### Values of mean nearest-neighbour distance and minimum optical phonon frequency obtained for crystals that contain silver

The table below lists the mean nearest-neighbour distance and minimum optical phonon frequency of 17 crystals that contain silver, as calculated with r2SCAN in VASP.

| crystal | mean nearest-neighbour distance (Å) | min. optical phonon at Γ (cm⁻¹) |
|---|---|---|
| CoAgO2 (R-3m) | 2.08 | −45.1 |
| GaInAg2O4 (P-3m1) | 2.08 | 13.3 |
| Cd2Ag3BiO6 (C2/m) | 2.12 | 36.5 |
| AgHgO (P4/mmm) | 2.27 | −38.3 |
| GaInAg2S4 (I-4) | 2.38 | 30.9 |
| CuAgSe (Cmcm) | 2.44 | 27.3 |
| AgRe (Cmmm) | 2.64 | −39.3 |
| AgRu (WC type) | 2.71 | 86.3 |
| Ca3Ag3AsP2 (P-6) | 2.77 | 68.6 |
| MgAg (Cmcm) | 2.82 | 44.1 |
| Al3Ag (P4/mmm) | 2.83 | 76.8 |
| In4CuAg (I422) | 2.85 | 57.7 |
| In2Ag (antifluorite) | 2.87 | 103.5 |
| InAg3 (P-3m1) | 2.90 | 45.2 |
| CdAg (Fd-3m) | 2.91 | 96.3 |
| Mg2CdAg (Heusler) | 2.92 | 79.7 |
| LaAg2 (P6/mmm) | 2.96 | 73.4 |

The highest minimum optical phonon frequency in the table was that of In2Ag (103.5 cm⁻¹), and the lowest was that of CoAgO2 (−45.1 cm⁻¹). Crystals with a larger mean nearest-neighbour distance tended to have a higher minimum optical phonon frequency as well. One exception was InAg3, whose mean nearest-neighbour distance of 2.90 Å was larger than the 2.71 Å of AgRu, while its minimum optical phonon frequency, 45.2 cm⁻¹, was lower than that of AgRu, 86.3 cm⁻¹. For the 4 crystals in the table that contain oxygen, the minimum optical phonon frequency averaged −8.4 cm⁻¹. The remaining crystals averaged 57.7 cm⁻¹. A negative number in this table denoted an imaginary phonon frequency. Its presence indicated that the crystal was not stable in the structure considered.